# Crystals with the zinc-blende structure and their calculated elastic constant C12, volume per atom and elastic constant C11

Calculated values of the elastic constant C12, volume per atom and elastic constant C11 are reported here for 13 crystals with the zinc-blende structure. All calculations used SevenNet-0 as implemented in SevenNet.

| crystal | C12 (GPa) | volume per atom (Å³) | C11 (GPa) |
|---|---|---|---|
| TaGe | 91.55 | 24.419 | 52 |
| InGe | 37.13 | 30.265 | 53 |
| ZnTe | 36.15 | 29.566 | 56 |
| InAs | 31.01 | 29.658 | 59 |
| PtGe | 89.31 | 22.228 | 64 |
| GaAs | 44.89 | 23.779 | 85 |
| CdO | 81.93 | 17.053 | 99 |
| AlAs | 52.14 | 23.497 | 103 |
| ScN | 130.70 | 14.683 | 188 |
| TiC | 150.88 | 13.383 | 192 |
| SnC | 125.33 | 16.443 | 221 |
| AlN | 167.99 | 10.649 | 269 |
| SiC | 156.90 | 10.492 | 303 |

In general, the volume per atom is smaller where the elastic constant C12 is higher, although the trend is not strict. The tendency does not hold for TaGe and CdO. Although TaGe has a higher elastic constant C12 (91.55 GPa, against 81.93 GPa for CdO), its volume per atom of 24.419 Å³ is larger than the 17.053 Å³ of CdO. The largest volume per atom in the table belongs to InGe (30.265 Å³). The smallest belongs to SiC (10.492 Å³). The volume per atom increases monotonically along the series AlAs 23.497 Å³, GaAs 23.779 Å³, InAs 29.658 Å³, in which only one element changes down its group.